Listed below are the maximum zone-centre phonon frequency without LO shift and band gap of 16 crystals that contain bromine, as calculated using LDA and the SIESTA code. The mean atomic mass was obtained from the formula and not from the calculations.

```
crystal,structure,mean atomic mass (u),"max. phonon at Γ, no LO shift (cm⁻¹)",band gap (eV)
Cs2SnI5Br,I4mm,122,188.6,0.000
Sr2IBr3,P-6m2,90,192.7,3.164
CuAu2Br2Cl,P3m1,109,200.5,0.000
Zn2BiBr,R3m,105,210.3,0.000
Cs2ZrI5Br,I4mm,119,227.1,1.348
TaAsBr,P-6m2,112,228.8,0.000
Cs2Pb2Br3Cl3,Cm,103,232.8,1.925
CsBrF,I4/mmm,77,308.0,2.365
VPBr,P-6m2,54,315.7,0.000
TaPBr,P-6m2,97,334.4,0.000
NaBrF,I4/mmm,41,372.3,0.412
Mg2BrCl3,P3m1,39,394.6,4.601
Cd3Br4F2,I4/mmm,77,546.4,1.819
InBi2BrO4,P4/mmm,85,548.6,1.171
Ti2IBrN2,Pmm2,55,659.0,0.000
KMgHBr2,Pmmm,45,1342.2,3.924
```

The highest maximum zone-centre phonon frequency without LO shift in the table is that of KMgHBr2, at 1342.2 cm⁻¹, whereas Cs2SnI5Br, at 188.6 cm⁻¹, has the lowest. In general, a higher maximum zone-centre phonon frequency without LO shift is accompanied by a lower mean atomic mass. Not all crystals follow this pattern. The maximum zone-centre phonon frequency without LO shift is higher for TaAsBr (228.8 cm⁻¹) than for Sr2IBr3 (192.7 cm⁻¹), whereas the mean atomic mass of TaAsBr (112 u) is higher than that of Sr2IBr3 (90 u).